The table lists the longitudinal speed of sound, maximum zone-centre phonon frequency without LO shift and transverse speed of sound of 16 crystals of four elements, as calculated with r2SCAN in the unnamed plane-wave code.

```
crystal	structure	longitudinal speed of sound (km/s)	max. phonon at Γ, no LO shift (cm⁻¹)	transverse speed of sound (km/s)
MgZnSi4O10	Amm2	9.0	920	4.81
ZrHfTi2N4	P4mm	7.8	632	4.55
Nb4Si2CN	P-3m1	7.2	589	3.85
MgZr4ZnO10	Amm2	7.0	718	3.49
Ti2Mo2CN	I-4m2	6.6	739	3.44
AlGa2In3P6	P31m	5.6	414	3.16
Y2HfGeO7	Cm	5.6	902	2.77
Mg2ZnCdO4	Amm2	5.9	604	2.56
TiTaAlW	F-43m	4.9	325	2.36
CsLiCrO4	F-43m	4.3	957	2.15
MgCd5Se3S3	P3m1	4.0	366	1.86
MgZnCdTe3	P3m1	3.6	268	1.80
AuPdSnSb	P3m1	3.7	179	1.67
Cd2HgSe2S	I-4m2	3.5	251	1.57
BaZrAg2Te4	Cmm2	2.5	238	1.33
CsRbPb2I6	Pmn2_1	2.0	117	1.11
```

- With 957 cm⁻¹, the maximum zone-centre phonon frequency without LO shift of CsLiCrO4 is the highest in the table. That of CsRbPb2I6, 117 cm⁻¹, is the lowest.
- In most cases, the maximum zone-centre phonon frequency without LO shift is higher where the transverse speed of sound is higher.
- An exception is formed by Nb4Si2CN and CsLiCrO4: Nb4Si2CN has the higher transverse speed of sound (3.85 km/s against 2.15 km/s), yet its maximum zone-centre phonon frequency without LO shift is lower (589 cm⁻¹ against 957 cm⁻¹).
- A mean maximum zone-centre phonon frequency without LO shift of 820 cm⁻¹ is found for the 5 crystals that contain oxygen. The others average 374 cm⁻¹.